For 18 crystals that contain silver I have put together the density of states near the Fermi level and Fermi velocity below. None of these numbers are measured. They come from PBEsol calculations run in SIESTA 5.4.2. The structures were not relaxed with the same method. That step had been done with r2SCAN beforehand. Only the mean atomic mass is not a calculated value here. It is taken from the formula of each crystal.

```
crystal,mean atomic mass (u),DOS within 0.2 eV of the Fermi level (states/eV per atom),mean Fermi velocity (×10⁵ m/s)
NbAg3 (Cu3Au type),104.1,2.141,1.856
Ag3W (Cu3Au type),126.9,2.108,1.793
TaAg3 (Cu3Au type),126.1,1.823,2.198
V3Ag (Cu3Au type),65.2,1.671,2.335
HfAg3 (Cu3Au type),125.5,1.179,3.298
ZrNbAg2 (Amm2),100.0,0.955,3.092
TiAl2Ag (P3m1),52.4,0.915,2.392
TiIn2Ag (P3m1),96.3,0.750,2.672
YAg (CsCl type),98.4,0.650,5.426
NiCu2Ag (P4mm),73.4,0.536,4.930
Cu2AgSn (P-6m2),88.4,0.404,9.599
MgAg2Au (Heusler),109.3,0.290,12.713
Cu2AgAu (I4/mmm),108.0,0.285,11.456
Cu2AgPt (I4/mmm),107.5,0.272,8.855
MgCdAg2 (Heusler),88.1,0.262,13.929
Cu2AgSn (Heusler),88.4,0.214,12.446
MgAlAg2 (Heusler),66.8,0.207,13.212
MgInAg2 (Heusler),88.7,0.206,14.132
```

The Fermi velocity ranges from 1.793 ×10⁵ m/s for Ag3W up to 14.132 ×10⁵ m/s for MgInAg2. There is a tendency for a higher Fermi velocity to go with a lower density of states near the Fermi level. It is a tendency, not a strict rule. The tendency does not hold for HfAg3 and TiAl2Ag. Although HfAg3 has a higher Fermi velocity (3.298 ×10⁵ m/s against 2.392 ×10⁵ m/s), its density of states near the Fermi level (1.179 states/eV per atom) is higher than that of TiAl2Ag (0.915 states/eV per atom). Averaged over the 4 crystals that contain magnesium, the Fermi velocity is 13.496 ×10⁵ m/s. For the remaining crystals the mean is 5.168 ×10⁵ m/s.